Shear modulus and density of crystals of space group I4mm

Shear modulus and density were calculated for 8 crystals of space group I4mm with SevenNet-l3i5 in SevenNet and are collected below.

| crystal | shear modulus (GPa) | density (g/cm³) |
|---|---|---|
| HfVNi4Pd2Ge4 | 28.68 | 9.5 |
| Zr4Ti4Ag3Au | 31.55 | 7.7 |
| ZrHfTi2Pb4O12 | 36.00 | 8.1 |
| CeNi2SiGe | 45.67 | 7.4 |
| Sr3ZrRuO7 | 65.24 | 5.4 |
| MoSiGe | 84.82 | 7.4 |
| YScInN3 | 90.94 | 6.1 |
| HfTaNbC3 | 164.16 | 11.5 |

Checked shear modulus against density: no clear connection in these data. Range of density: from 5.4 g/cm³ for Sr3ZrRuO7 to 11.5 g/cm³ for HfTaNbC3. The 3 crystals that contain hafnium average 9.7 g/cm³ in density. The others average 6.8 g/cm³.